For 14 films that contain silicon, the minimum direct gap, electron affinity and ionisation energy were calculated with LDA, using SIESTA. The results are given in the table below. The structures entering these calculations were taken from an earlier relaxation with PBE.

```json
[
  {"crystal": "HfSiC2(11-20)", "crystal structure": "P6_3mc", "film": "8.3 Å", "minimum direct gap (eV)": 1.1, "electron affinity (eV)": 2.9, "ionisation energy (eV)": 3.9},
  {"crystal": "Si3Sn(11-20)", "crystal structure": "P3m1", "film": "4.1 Å, H-capped", "minimum direct gap (eV)": 2.9, "electron affinity (eV)": 3.0, "ionisation energy (eV)": 5.6},
  {"crystal": "SiGe(11-20)", "crystal structure": "P3m1", "film": "4.0 Å, H-capped", "minimum direct gap (eV)": 2.1, "electron affinity (eV)": 3.0, "ionisation energy (eV)": 5.1},
  {"crystal": "Si2GeSn(11-20)", "crystal structure": "R3m", "film": "4.1 Å, H-capped", "minimum direct gap (eV)": 2.0, "electron affinity (eV)": 3.2, "ionisation energy (eV)": 5.1},
  {"crystal": "Sc2Si2O7(110)", "crystal structure": "C2/m", "film": "5.1 Å", "minimum direct gap (eV)": 3.5, "electron affinity (eV)": 3.7, "ionisation energy (eV)": 7.1},
  {"crystal": "SiGe2Sn(11-20)", "crystal structure": "R3m", "film": "8.4 Å, H-capped", "minimum direct gap (eV)": 1.2, "electron affinity (eV)": 3.7, "ionisation energy (eV)": 4.7},
  {"crystal": "SiGeSn2(11-20)", "crystal structure": "P3m1", "film": "8.6 Å, H-capped", "minimum direct gap (eV)": 0.9, "electron affinity (eV)": 3.7, "ionisation energy (eV)": 4.6},
  {"crystal": "HfSiO4(110)", "crystal structure": "I4_1/amd", "film": "7.0 Å", "minimum direct gap (eV)": 4.0, "electron affinity (eV)": 4.1, "ionisation energy (eV)": 8.1},
  {"crystal": "Si3C(11-20)", "crystal structure": "R3m", "film": "3.4 Å", "minimum direct gap (eV)": 1.0, "electron affinity (eV)": 4.3, "ionisation energy (eV)": 5.0},
  {"crystal": "Si3Ge2C(100)", "crystal structure": "Imm2", "film": "3.6 Å", "minimum direct gap (eV)": 1.2, "electron affinity (eV)": 4.3, "ionisation energy (eV)": 5.1},
  {"crystal": "Si3GeC2(100)", "crystal structure": "C2", "film": "10.2 Å", "minimum direct gap (eV)": 0.2, "electron affinity (eV)": 4.8, "ionisation energy (eV)": 5.0},
  {"crystal": "Si2GeN4(010)", "crystal structure": "P2_1/m", "film": "6.0 Å", "minimum direct gap (eV)": 1.5, "electron affinity (eV)": 4.9, "ionisation energy (eV)": 6.3},
  {"crystal": "Si3N4(0001)", "crystal structure": "P6_3/m", "film": "4.4 Å", "minimum direct gap (eV)": 1.3, "electron affinity (eV)": 4.9, "ionisation energy (eV)": 6.0},
  {"crystal": "SiO2(0001)", "crystal structure": "P3_221", "film": "5.5 Å", "minimum direct gap (eV)": 3.6, "electron affinity (eV)": 5.1, "ionisation energy (eV)": 8.6}
]
```

The highest ionisation energy in the table belongs to SiO2(0001), at 8.6 eV, and the lowest to HfSiC2(11-20), at 3.9 eV. The minimum direct gap broadly follows the ionisation energy: where the ionisation energy is higher, the minimum direct gap is mostly larger too. One exception concerns Si3GeC2(100) and HfSiC2(11-20). The ionisation energy is higher for Si3GeC2(100) (5.0 eV) than for HfSiC2(11-20) (3.9 eV), while the minimum direct gap of Si3GeC2(100), at 0.2 eV, is smaller than that of HfSiC2(11-20), at 1.1 eV. Similarly, Si3N4(0001) and SiGe(11-20) do not conform. The ionisation energy of Si3N4(0001), 6.0 eV, is higher than the 5.1 eV of SiGe(11-20). Even so, the minimum direct gap of Si3N4(0001) (1.3 eV) is smaller than that of SiGe(11-20) (2.1 eV). The 3 crystals that contain oxygen have a mean ionisation energy of 7.9 eV, while the others have a mean of 5.1 eV.